# Table of density, formation energy and lattice parameter c for crystals of space group R32

We ran r2SCAN+SOC calculations in the unnamed code on 8 crystals of space group R32, and the table shows the resulting density, formation energy and lattice parameter c. Note on the columns: the mean atomic mass follows from the formula alone and does not depend on the calculations.

```
crystal	mean atomic mass (u)	density (g/cm³)	formation energy (eV/atom)	c (Å)
InAu6Bi5	195.1	12.84	-0.026	16.66
Au5Sn	183.9	16.77	-0.006	14.49
InAu5	183.3	16.98	-0.094	14.64
In5Au6Bi	163.7	11.94	-0.247	16.62
InAg5	109.0	10.10	-0.043	14.50
InPd5	107.8	11.46	-0.331	13.90
Cu5Sn	72.7	9.20	0.049	12.94
InCu5	72.1	9.19	0.027	12.96
```

As a rule of thumb for this table, a higher mean atomic mass goes along with a larger lattice parameter c, though not in every case. The tendency does not hold for Au5Sn and In5Au6Bi. Although the mean atomic mass of Au5Sn is higher (183.9 u against 163.7 u), its lattice parameter c is smaller than that of In5Au6Bi (14.49 Å against 16.62 Å). Of all the crystals in the table, InAu6Bi5 has the largest lattice parameter c at 16.66 Å, while Cu5Sn has the smallest at 12.94 Å.